# Results for crystals of three elements: formation energy and net spin moment per atom

The table lists the formation energy and net spin moment per atom of 12 crystals of three elements, calculated with PBEsol in GPAW 26.7.0. The mean atomic mass requires no calculation, as the formula determines it.

| crystal | mean atomic mass (u) | formation energy (eV/atom) | net moment per atom (μB) |
|---|---|---|---|
| CoAu2Sn (P-6m2) | 142.9 | 0.32 | 0.5 |
| ZnFe2Pd (P4/mmm) | 70.9 | 0.17 | 0.0 |
| Fe4CoNi3 (I4/mmm) | 57.3 | -0.02 | 1.6 |
| Li6CoBi2 (P-62m) | 57.6 | -0.07 | 0.1 |
| CeFeRu (Imma) | 99.0 | -0.20 | 0.5 |
| Mn2SiB (Pmn2_1) | 37.2 | -0.26 | 0.8 |
| CeAg2P2 (P4/nmm) | 83.6 | -0.41 | 0.2 |
| Co6Si5Ge (Pmm2) | 47.2 | -0.44 | 0.2 |
| Cr2CuSe4 (spinel) | 69.1 | -0.45 | 0.7 |
| ZrCrN2 (P-6m2) | 42.8 | -0.92 | 0.7 |
| MnFeO3 (R3c) | 31.8 | -1.38 | 1.4 |
| CaTiCl5 (C2/c) | 37.9 | -1.94 | 0.1 |

Crystals with a higher mean atomic mass tend to have a higher formation energy as well. CeAg2P2 departs from this trend: its mean atomic mass of 83.6 u exceeds the 57.3 u of Fe4CoNi3, yet its formation energy of -0.41 eV/atom is lower than the -0.02 eV/atom of Fe4CoNi3. The comparison of Cr2CuSe4 with Mn2SiB shows the same kind of deviation, as Cr2CuSe4 has a higher mean atomic mass, 69.1 u compared with 37.2 u, and nevertheless a lower formation energy, -0.45 eV/atom compared with -0.26 eV/atom.